Below, 14 point defects in crystals that contain oxygen are listed together with their distance to the site's neighbours and maximum gap near the Fermi level, which were obtained from PBEsol calculations in VASP.

```
crystal    crystal structure                                                                defect  mean distance to neighbours (Å)  max. gap near the Fermi level (eV)
NaScO2                  R-3m  Zn-doped, +4.5% biaxial strain in the (0001) plane, cell of 28 atoms                            2.508                               2.408
MgZn3O4                 P3m1                                                              5.56% Ag                            2.212                               0.822
ScAl2GaO6                 R3                                            Co-doped, cell of 40 atoms                            1.929                               1.610
Ba2LiInO4             P4/mmm                                                              12.5% La                            2.621                               1.269
CdAs2O6                P-31m                                            Si-doped, cell of 27 atoms                            1.788                               2.309
MgTiO3                   R-3                                                                25% Nb                            2.019                               3.437
MgCuO2                P2_1/m                                            In-doped, cell of 32 atoms                            2.131                               0.623
Al4GeO8                 C2/m                                            Mg-doped, cell of 26 atoms                            2.044                               3.760
CdHClO                P6_3mc                                            Ag-doped, cell of 32 atoms                            2.300                               1.499
KLaTi2O6              P4/mmm                                                                25% Sb                            1.989                               2.345
K3GaO3                  C2/m                                            Sr-doped, cell of 28 atoms                            2.621                               2.470
BaSrHf2O6               Cmmm                                                               8.33% N                            2.131                               2.540
WSnO5                 Pmc2_1                                            Al-doped, cell of 28 atoms                            1.932                               0.627
Hf2TiVO8                  Cm                                                               4.17% N                            1.933                               1.916
```

Across these crystals, the maximum gap near the Fermi level gives no clear indication of the distance to the site's neighbours. The smallest maximum gap near the Fermi level was calculated for In-doped MgCuO2 and the largest for Mg-doped Al4GeO8, with values of 0.623 eV and 3.760 eV respectively.